Below you will find 6 crystals of space group Pm-3m that contain sulfur, together with their lattice parameter a, Young's modulus, bulk modulus and longitudinal speed of sound. These numbers were calculated using UPET and PET-MAD-S 1.6+D3(BJ).

```
crystal,a (Å),Young's modulus (GPa),bulk modulus (GPa),longitudinal speed of sound (km/s)
Na8Se3S,6.64,42.21,26.77,4.4
Rb8SeS3,7.76,19.60,18.03,3.0
Ca4SeS3,5.73,97.66,57.79,6.1
Na8SeS3,6.51,46.44,29.02,5.0
Rb8Se3S,7.90,17.69,16.47,2.8
Ca4Se3S,5.85,89.66,52.96,5.3
```

The highest bulk modulus in this table is that of Ca4SeS3, 57.79 GPa, while the lowest is that of Rb8Se3S, 16.47 GPa. In this table, every crystal has the same place in the order by longitudinal speed of sound as in the order by bulk modulus.